### Computed surface energy, band gap and work function across films with (001) faces that contain oxygen

Collected here are the surface energy, band gap and work function of 10 films with (001) faces that contain oxygen, as obtained from PBEsol calculations in VASP.

```
crystal,crystal structure,film,surface energy (J/m²),band gap (eV),work function (eV)
LiTiO2(001),I4_1/amd,6.3 Å,0.9,0.00,2.373
AgO(001),I4_1/a,4.6 Å,1.0,0.00,5.588
RuO2(001),rutile,20.1 Å,2.0,0.00,4.407
Sr2CrO4(001),I4/mmm,18.8 Å,0.6,0.00,2.543
Ba2CuO3(001),Immm,13.0 Å,0.5,0.00,1.729
WO2(001),rutile,9.3 Å,1.8,0.00,3.394
TaFeO4(001),P2_1/c,10.2 Å,1.2,0.00,5.759
Fe2CoO3(001),I4/mmm,6.3 Å,0.7,0.00,3.781
MnO(001),rock salt,4.3 Å,0.6,0.00,3.077
SrNiO2(001),Cmcm,5.6 Å,1.1,0.00,3.390
```

A tendency can be seen for the surface energy to be higher in crystals whose work function is larger. For AgO(001) and WO2(001) the tendency does not hold. With 5.588 eV, the work function of AgO(001) is larger than the 3.394 eV of WO2(001), yet its surface energy, 1.0 J/m², is lower than 1.8 J/m². Further, the surface energy of TaFeO4(001) (1.2 J/m²) is lower than that of RuO2(001) (2.0 J/m²), even though TaFeO4(001) has the larger work function of the two, with 5.759 eV against 4.407 eV. For WO2(001), the work function is 3.394 eV and the surface energy is 1.8 J/m². For SrNiO2(001), the work function is nearly the same at 3.390 eV, while the surface energy is clearly different at 1.1 J/m². The surface energy spans from 0.5 J/m² for Ba2CuO3(001) up to 2.0 J/m² for RuO2(001).